### Electron affinity and band gap calculated for films with (110) faces

The table below gives the electron affinity and band gap of 7 films with (110) faces. All values were obtained from PBEsol calculations carried out in GPAW.

| crystal | crystal structure | film | electron affinity (eV) | band gap (eV) |
|---|---|---|---|---|
| CaCl2(110) | fluorite | 4.7 Å | 1.872 | 4.8 |
| Rb2Se3(110) | Cmc2_1 | 12.5 Å | 3.027 | 0.9 |
| TlBr(110) | rock salt | 18.6 Å | 3.112 | 2.1 |
| Zn2TeSe(110) | – | 8 Å, Te at the surface | 3.390 | 1.7 |
| SiGe2Sn(110) | I-42d | 8.2 Å, H-capped | 3.463 | 1.1 |
| Si(110) | diamond | 11.5 Å, H-capped | 3.792 | 0.8 |
| HgS(110) | – | 10 Å, S at the surface | 4.986 | 0.5 |

- A larger band gap is, on the whole, accompanied by a smaller electron affinity.
- The comparison of Zn2TeSe(110) with Rb2Se3(110) runs counter to this trend. Although Zn2TeSe(110) has the larger band gap of the two (1.7 eV against 0.9 eV), its electron affinity is larger (3.390 eV against 3.027 eV).
- Of the crystals considered, CaCl2(110) has the largest band gap, at 4.8 eV, whereas HgS(110), at 0.5 eV, has the smallest.